**Surface energy, electron affinity and ionisation energy for a set of films with (11-20) faces that contain antimony**

We calculated the surface energy, electron affinity and ionisation energy of 11 films with (11-20) faces that contain antimony with PBE in Quantum ESPRESSO 7.5 and give the results in the table.

| crystal | crystal structure | film | surface energy (J/m²) | electron affinity (eV) | ionisation energy (eV) |
|---|---|---|---|---|---|
| Li2TaSbO6(11-20) | R-3 | 7.8 Å | 1.300 | 5.038 | 7.157 |
| Al4GaSb2As3(11-20) | R3m | 4.2 Å | 0.460 | 3.687 | 5.334 |
| In5SbAsP3(11-20) | R3m | 4.3 Å | 0.358 | 3.620 | 5.202 |
| Al4Sb2AsP(11-20) | R3m | 8.4 Å | 0.522 | 4.164 | 5.075 |
| GaAlSb2(11-20) | R3m | 4.4 Å | 0.404 | 3.806 | 4.971 |
| Al3Ga2Sb4As(11-20) | R3m | 6.5 Å | 0.531 | 4.712 | 4.869 |
| Al4GaSb5(11-20) | R3m | 6.6 Å | 0.547 | 4.758 | 4.835 |
| Al2Ga3Sb5(11-20) | R3m | 6.6 Å | 0.509 | 4.610 | 4.716 |
| SrZn2Sb2(11-20) | P-3m1 | 6.8 Å | 0.428 | 3.239 | 3.816 |
| BaHfBiSb(11-20) | R3m | 8.8 Å | 0.557 | 3.389 | 3.490 |
| Na3Li3Sb2(11-20) | P3m1 | 10.1 Å | 0.301 | 2.670 | 3.353 |

Sorting by surface energy roughly sorts by electron affinity as well, in the same direction. One case against the tendency: BaHfBiSb(11-20) has a surface energy of 0.557 J/m² and Al2Ga3Sb5(11-20) one of 0.509 J/m², but the electron affinity of BaHfBiSb(11-20) (3.389 eV) is smaller than that of Al2Ga3Sb5(11-20) (4.610 eV). The surface energy is almost equal for Al4GaSb5(11-20) (0.547 J/m²) and BaHfBiSb(11-20) (0.557 J/m²), but the electron affinity is 4.758 eV for the first and 3.389 eV for the second.